### Calculated density, mean nearest-neighbour distance and formation energy for a set of crystals that contain cobalt

This screening covered 10 crystals that contain cobalt. Their density, mean nearest-neighbour distance and formation energy were computed with MACE-MPA-0 in MACE 0.3.16 and are collected in the table.

```json
[
  {"crystal": "Fe2Co3Pt3 (Fmmm)", "density (g/cm³)": 13.645, "mean nearest-neighbour distance (Å)": 2.6450, "formation energy (eV/atom)": -0.1335},
  {"crystal": "CoPt2 (I4/mmm)", "density (g/cm³)": 17.395, "mean nearest-neighbour distance (Å)": 2.6450, "formation energy (eV/atom)": -0.1019},
  {"crystal": "CoCuMo2 (P3m1)", "density (g/cm³)": 9.348, "mean nearest-neighbour distance (Å)": 2.6011, "formation energy (eV/atom)": 0.3106},
  {"crystal": "CoW (CsCl type)", "density (g/cm³)": 15.276, "mean nearest-neighbour distance (Å)": 2.5784, "formation energy (eV/atom)": 0.3115},
  {"crystal": "TaAlCoRh (P4mm)", "density (g/cm³)": 11.046, "mean nearest-neighbour distance (Å)": 2.5544, "formation energy (eV/atom)": -0.6105},
  {"crystal": "AlCo3 (Cu3Au type)", "density (g/cm³)": 7.461, "mean nearest-neighbour distance (Å)": 2.5217, "formation energy (eV/atom)": -0.1796},
  {"crystal": "Mn5Co3 (I4/mmm)", "density (g/cm³)": 8.647, "mean nearest-neighbour distance (Å)": 2.4812, "formation energy (eV/atom)": -0.0197},
  {"crystal": "Al6CoAg (P-6m2)", "density (g/cm³)": 4.301, "mean nearest-neighbour distance (Å)": 2.4809, "formation energy (eV/atom)": -0.0530},
  {"crystal": "Co3Ni4Ge4 (P3m1)", "density (g/cm³)": 8.571, "mean nearest-neighbour distance (Å)": 2.3582, "formation energy (eV/atom)": -0.2023},
  {"crystal": "FeCoB (Pbcm)", "density (g/cm³)": 7.926, "mean nearest-neighbour distance (Å)": 2.1248, "formation energy (eV/atom)": -0.2966}
]
```

Sorting the table by density shows the mean nearest-neighbour distance mostly increasing along with it. Compare Co3Ni4Ge4 and AlCo3. The density of Co3Ni4Ge4 (8.571 g/cm³) is higher than that of AlCo3 (7.461 g/cm³), but the mean nearest-neighbour distance of Co3Ni4Ge4 (2.3582 Å) is smaller than that of AlCo3 (2.5217 Å). FeCoB and Al6CoAg also go against the tendency: FeCoB has the higher density (7.926 g/cm³ against 4.301 g/cm³), yet its mean nearest-neighbour distance is smaller than that of Al6CoAg (2.1248 Å against 2.4809 Å).